## Debye temperature and elastic constant C13 for a set of crystals of three elements

Listed below are 9 crystals of three elements with their Debye temperature and elastic constant C13. The values were calculated in UPET at the PET-OMAD-S level.

```
crystal,structure,elastic Debye temperature (K),C13 (GPa)
TiNb2N3,P-3m1,652,240
ScAsO4,I4_1/amd,588,110
TiNbAl10,R-3,566,61
GaInN2,P3m1,447,89
HfCu4S4,I-42m,314,66
SiGe4Sn,P3m1,291,35
Mg2HgS3,P3m1,233,41
Mo6SbTe8,R-3,182,34
Hg3SeS2,P3m1,151,39
```

Where the elastic constant C13 was higher, the Debye temperature was usually higher too. The tendency did not hold for GaInN2 and TiNbAl10. GaInN2 had an elastic constant C13 of 89 GPa and a Debye temperature of 447 K, while TiNbAl10 had 61 GPa and 566 K, so the higher elastic constant C13 came with the lower Debye temperature. No crystal in the table had an elastic constant C13 above that of TiNb2N3, which was 240 GPa, or below that of Mo6SbTe8, which was 34 GPa.